Computed band gaps of crystals of two elements

For 10 crystals of two elements, band gaps were calculated with r2SCAN0 in the unnamed code and are tabulated below. Unlike the other columns, the mean atomic mass is fixed by the formula alone.

```
crystal	mean atomic mass (u)	band gap (eV)
ScF3 (ReO3 type)	25.5	10.2
SrCl2 (fluorite)	52.8	7.7
Na2S (antifluorite)	26.0	4.5
TlCl (CsCl type)	119.9	3.8
ZnSe (zinc blende)	72.2	3.4
BaS (CsCl type)	84.7	3.4
CdS (zinc blende)	72.2	3.1
PbS (zinc blende)	119.6	2.0
ZrSe2 (CdI2 type)	83.1	1.8
HfOs (CsCl type)	184.4	1.6
```

Extremes of band gap: ScF3 at 10.2 eV and HfOs at 1.6 eV. A larger band gap tends to go with a lower mean atomic mass. Compared with CdS, TlCl has a larger band gap, 3.8 eV against 3.1 eV, but a higher mean atomic mass, 119.9 u against 72.2 u.